For this entry we calculated the Debye temperature, formation energy, longitudinal speed of sound and Poisson's ratio of 6 crystals that contain gallium, using PBE as implemented in GPAW.

```
crystal     structure  elastic Debye temperature (K)  formation energy (eV/atom)  longitudinal speed of sound (km/s)  Poisson's ratio
Ga2AsP            R3m                          365.7                      -0.372                                 5.4            0.240
AlGa5As6           Cm                          330.9                      -0.369                                 4.9            0.241
GaB3P4          P-43m                          767.1                      -0.187                                 9.0            0.181
Sc3GaGe         Pm-3m                          356.3                      -0.175                                 5.4            0.239
GaSb      zinc blende                          246.3                      -0.169                                 4.0            0.242
AlGaBiP          Pmm2                          262.1                      -0.140                                 4.2            0.268
```

- Of all the entries, AlGaBiP has the highest formation energy, at -0.140 eV/atom, and Ga2AsP has the lowest, at -0.372 eV/atom.
- On the whole, the formation energy goes down as the Debye temperature goes up. Expect some exceptions.
- Take GaB3P4 (Debye temperature 767.1 K, formation energy -0.187 eV/atom) and Ga2AsP (Debye temperature 365.7 K, formation energy -0.372 eV/atom). The first has the higher Debye temperature, but its formation energy is higher, which goes against the trend.